This table covers 11 point defects in crystals that contain carbon. The columns give distance to the site's neighbours, density of states near the Fermi level, substitution energy and change in volume per atom, calculated with PBEsol in Quantum ESPRESSO.

| crystal | crystal structure | defect | mean distance to neighbours (Å) | DOS within 0.4 eV of the Fermi level (states/eV per atom) | substitution energy (eV) | change in volume (%) |
|---|---|---|---|---|---|---|
| TiWCS | P-6m2 | O-doped, cell of 32 atoms | 2.54 | 0.4 | -0.783 | -1.8 |
| TiTaC2 | R-3m | P-doped, cell of 28 atoms | 2.36 | 0.3 | 1.403 | 3.3 |
| TaVC | P-3m1 | Zr-doped, cell of 24 atoms | 2.21 | 0.5 | 0.373 | 2.8 |
| NbC | rock salt | O-doped, cell of 32 atoms | 2.36 | 0.3 | -3.109 | 0.3 |
| TiTaNb2C2 | P3m1 | V-doped, cell of 24 atoms | 2.05 | 0.6 | 0.418 | -1.3 |
| ZrC | rock salt | P-doped, cell of 32 atoms | 2.46 | 0.2 | -0.027 | 2.5 |
| Hf3TiC4 | Pm-3m | Si-doped, cell of 32 atoms | 2.44 | 0.2 | 2.606 | 3.0 |
| TiMoC2 | R-3m | Cl-doped, cell of 28 atoms | 2.43 | 0.4 | 1.195 | 4.1 |
| HfTiC | Cmmm | V-doped, cell of 24 atoms | 2.05 | 0.6 | 0.318 | -1.1 |
| LaC2 | I4/mmm | Y-doped, cell of 24 atoms | 2.69 | 0.3 | -0.041 | -2.2 |
| Nb2CN | Amm2 | B-doped, cell of 24 atoms | 2.23 | 0.4 | 0.123 | 0.7 |

Sorted by change in volume per atom, the crystals show a mostly rising substitution energy. A crystal with a larger change in volume per atom usually has a higher substitution energy. Compare P-doped ZrC and V-doped TiTaNb2C2. For P-doped ZrC, the change in volume per atom is 2.5 %, for V-doped TiTaNb2C2 it is -1.3 %. So the change in volume per atom of P-doped ZrC is larger. But the substitution energy of P-doped ZrC, -0.027 eV, is lower than that of V-doped TiTaNb2C2, 0.418 eV. O-doped NbC and Y-doped LaC2 likewise do not follow the tendency. For O-doped NbC, the change in volume per atom is 0.3 %. For Y-doped LaC2, it is -2.2 %. The substitution energy is -3.109 eV for O-doped NbC and -0.041 eV for Y-doped LaC2. So O-doped NbC has the larger change in volume per atom, but its substitution energy is lower. Si-doped Hf3TiC4 has the highest substitution energy in the table, 2.606 eV. The lowest substitution energy belongs to O-doped NbC, with -3.109 eV. For the 3 crystals that contain niobium, the substitution energy averages -0.856 eV. For the remaining crystals it averages 0.630 eV.